The table below gives the bulk modulus and maximum atomic spin moment of 13 crystals of space group R-3 that contain oxygen, calculated with PBEsol in the unnamed code.

| crystal | bulk modulus (GPa) | max. spin moment of an atom (μB) |
|---|---|---|
| La2TiInO6 | 159 | 0.57 |
| La2CoCuO6 | 180 | 0.85 |
| Ca2LaRuO6 | 128 | 1.50 |
| Sr2LaRuO6 | 127 | 1.51 |
| CaLa2MnO6 | 135 | 2.50 |
| La2MnCdO6 | 146 | 2.51 |
| La2MnCoO6 | 180 | 2.62 |
| La2MnNiO6 | 186 | 2.65 |
| MnCoC2O6 | 115 | 4.07 |
| MnNiC2O6 | 126 | 4.07 |
| MnFeC2O6 | 118 | 4.10 |
| MnCdC2O6 | 106 | 4.14 |
| MgMnC2O6 | 111 | 4.16 |

Among these crystals, La2MnNiO6 has the highest bulk modulus (186 GPa) and MnCdC2O6 the lowest (106 GPa). On the whole, the bulk modulus and the maximum atomic spin moment move in opposite directions: a higher bulk modulus mostly goes with a smaller maximum atomic spin moment. The trend does not hold for La2MnNiO6 and Ca2LaRuO6. Although La2MnNiO6 has a higher bulk modulus (186 GPa versus 128 GPa), its maximum atomic spin moment is larger, at 2.65 μB compared with 1.50 μB. The crystals Ca2LaRuO6 and MnNiC2O6 have nearly the same bulk modulus (128 GPa and 126 GPa), but clearly different values of the maximum atomic spin moment: 1.50 μB and 4.07 μB. On average, the bulk modulus is 155 GPa for the 8 crystals that contain lanthanum, and 115 GPa for the rest.